Calculated volume per atom, density and density of states near the Fermi level of crystals of space group R3m

We calculated the volume per atom, density and density of states near the Fermi level of 12 crystals of space group R3m at the rev-vdW-DF2 level with VASP 6.6.1. The values are listed in the table below. The mean atomic mass is fixed by the chemical formula and is therefore not a result of the calculations.

```
crystal	mean atomic mass (u)	volume per atom (Å³)	density (g/cm³)	DOS within 0.2 eV of the Fermi level (states/eV per atom)
TaC	96.5	12.941	12.38	0.3
NiPt3S4	96.5	16.986	9.44	0.6
ZrPbSe3	107.1	27.208	6.53	0.2
InGe2SbTe5	113.3	30.177	6.24	0.3
ZnSiTe3	95.3	25.482	6.21	0.5
In2GeTe3S	102.4	27.790	6.12	0.2
TiVCN	31.2	9.257	5.60	0.4
GaInO2	54.1	16.279	5.52	0.1
Ge3C2	48.4	14.904	5.39	0.2
AlBSbAs	58.6	19.715	4.94	0.3
AlGaSbP	62.4	25.101	4.13	0.0
ZnSiP2	38.9	19.343	3.34	0.1
```

TaC shows the highest density of all entries, 12.38 g/cm³. At the other end of the range lies ZnSiP2, with 3.34 g/cm³. The density and the mean atomic mass are positively correlated in this set, in that a higher density usually goes together with a higher mean atomic mass. A comparison of TiVCN and AlGaSbP runs against this tendency. TiVCN has the higher density of the two (5.60 g/cm³ against 4.13 g/cm³), while its mean atomic mass (31.2 u) is lower than that of AlGaSbP (62.4 u). Because density equals the mean atomic mass divided by the volume per atom, the larger volume per atom of AlGaSbP (25.101 Å³, compared with 9.257 Å³ for TiVCN) makes it the less dense of the two, even though its atoms are heavier. The same departure from the trend is seen for TaC and InGe2SbTe5: the density is higher for TaC (12.38 g/cm³) than for InGe2SbTe5 (6.24 g/cm³), but the mean atomic mass of TaC (96.5 u) is lower than that of InGe2SbTe5 (113.3 u). The volume per atom is 30.177 Å³ for InGe2SbTe5 and 12.941 Å³ for TaC. This difference outweighs the heavier atoms of InGe2SbTe5, which is why InGe2SbTe5 is the less dense crystal, density being the ratio of mean atomic mass to volume per atom.